The density, lattice parameter c and Fermi velocity of crystals of space group R3m that contain carbon

Calculated density, lattice parameter c and Fermi velocity are given for 8 crystals of space group R3m that contain carbon. The calculations were done with PBE in Quantum ESPRESSO. The column of mean atomic mass comes from the formula, not from the calculations.

| crystal | mean atomic mass (u) | density (g/cm³) | c (Å) | mean Fermi velocity (×10⁵ m/s) |
|---|---|---|---|---|
| TaNbCN | 75.0 | 11.203 | 15.516 | 7.717 |
| NbVPC | 46.7 | 6.149 | 17.274 | 3.380 |
| NbSiGeC | 51.4 | 4.992 | 19.351 | 4.486 |
| TaWSiC | 101.2 | 12.307 | 19.615 | 4.165 |
| HfWSiC | 100.6 | 11.619 | 19.018 | 3.764 |
| CrMoCN | 43.5 | 7.483 | 14.557 | 3.457 |
| NbSiC2 | 36.3 | 4.856 | 16.717 | 3.290 |
| TiWSiC | 68.0 | 8.588 | 19.335 | 3.836 |

On the whole, the mean atomic mass is higher in crystals whose Fermi velocity is higher. The trend is not without exceptions. One exception is NbSiGeC compared with HfWSiC: NbSiGeC has the higher Fermi velocity of the two (4.486 ×10⁵ m/s against 3.764 ×10⁵ m/s), yet its mean atomic mass is lower (51.4 u against 100.6 u). Nearly equal Fermi velocity does not mean equal mean atomic mass here. HfWSiC has 3.764 ×10⁵ m/s and 100.6 u. TiWSiC has 3.836 ×10⁵ m/s and 68.0 u. At the top of the range in Fermi velocity stands TaNbCN, with 7.717 ×10⁵ m/s. At the bottom stands NbSiC2, with 3.290 ×10⁵ m/s.